**Young's modulus, maximum zone-centre phonon frequency without LO shift, Poisson's ratio and bulk modulus in a set of crystals of space group Pm that contain carbon**

Here I have collected Young's modulus, maximum zone-centre phonon frequency without LO shift, Poisson's ratio and bulk modulus for 11 crystals of space group Pm that contain carbon. All values were calculated with PET-MAD-S 1.6, using UPET.

| crystal | Young's modulus (GPa) | max. phonon at Γ, no LO shift (cm⁻¹) | Poisson's ratio | bulk modulus (GPa) |
|---|---|---|---|---|
| Li2SeC2SN2 | 14 | 2159.3 | 0.35 | 15.7 |
| Cu2SeC2SN2 | 43 | 2079.9 | 0.35 | 49.1 |
| HfSiC2 | 236 | 899.5 | 0.27 | 174.9 |
| NbSiC2 | 245 | 814.6 | 0.30 | 199.5 |
| Hf2TaCN2 | 359 | 644.4 | 0.25 | 236.6 |
| Si5SnC6 | 373 | 890.7 | 0.18 | 196.7 |
| Si7SnC8 | 380 | 922.9 | 0.19 | 201.5 |
| NbV2CN2 | 380 | 712.4 | 0.26 | 262.4 |
| HfTaC2 | 381 | 645.6 | 0.23 | 237.1 |
| Hf2TiCN2 | 393 | 676.0 | 0.22 | 230.4 |
| Si5C7 | 444 | 1076.7 | 0.17 | 221.1 |

Broadly, a higher bulk modulus comes with a lower maximum zone-centre phonon frequency without LO shift in this table, although the pattern is not strict. The tendency does not hold for Si5C7 and Si5SnC6. Although Si5C7 has the higher bulk modulus, 221.1 GPa compared with 196.7 GPa, its maximum zone-centre phonon frequency without LO shift of 1076.7 cm⁻¹ is higher than the 890.7 cm⁻¹ of Si5SnC6. The 4 crystals that contain hafnium have a mean maximum zone-centre phonon frequency without LO shift of 716.4 cm⁻¹, the others one of 1236.6 cm⁻¹.